The table that follows gathers 6 crystals of four elements together with their mean nearest-neighbour distance and maximum atomic spin moment. The values are not measured but calculated, with LDA as implemented in SIESTA 5.4.2.

```
crystal	structure	mean nearest-neighbour distance (Å)	max. spin moment of an atom (μB)
NbReSe3S	P3m1	2.505	0.00
MgZn2CuO4	P3m1	1.935	0.00
ZrReTe2S2	P-6m2	2.630	0.07
Sr2ZrRuO6	P4/mcc	2.097	0.14
MgCd3Cu2O6	P31m	1.990	0.52
MnGaSe2Br	P2/m	2.522	4.20
```

The largest mean nearest-neighbour distance in the table belongs to ZrReTe2S2 and the smallest to MgZn2CuO4. The mean nearest-neighbour distance gives little indication of the maximum atomic spin moment here. The two do not appear to be related in any clear way. With a mean nearest-neighbour distance of 2.505 Å, NbReSe3S is very close to MnGaSe2Br at 2.522 Å. The maximum atomic spin moment, on the other hand, is 0.00 μB for NbReSe3S and 4.20 μB for MnGaSe2Br.